### Crystals that contain aluminium: maximum zone-centre phonon frequency without LO shift and band gap

This table gives calculated maximum zone-centre phonon frequency without LO shift and band gap for 8 crystals that contain aluminium. The method is HSEsol, and the calculations were done in the unnamed plane-wave code.

```
crystal	max. phonon at Γ, no LO shift (cm⁻¹)	band gap (eV)
V2Al (I4/mmm)	363	0.0
LiAl2AgS4 (I-4)	451	3.9
Al3Pt (Cu3Au type)	356	0.0
LiAl2AgTe4 (I-4)	338	2.8
AlNi (CsCl type)	301	0.0
LiAl2AgSe4 (I-4)	376	3.1
AlRu (CsCl type)	326	0.0
AlCuO2 (P6_3/mmc)	887	3.6
```

As a rule here, the band gap is larger in crystals whose maximum zone-centre phonon frequency without LO shift is higher. Not every crystal fits. V2Al has the higher maximum zone-centre phonon frequency without LO shift (363 cm⁻¹, against 338 cm⁻¹ for LiAl2AgTe4) but the smaller band gap (0.0 eV, against 2.8 eV). The maximum zone-centre phonon frequency without LO shift ranges from 301 cm⁻¹ for AlNi to 887 cm⁻¹ for AlCuO2. Down the group, the maximum zone-centre phonon frequency without LO shift falls at each step: LiAl2AgS4 451 cm⁻¹, LiAl2AgSe4 376 cm⁻¹, LiAl2AgTe4 338 cm⁻¹.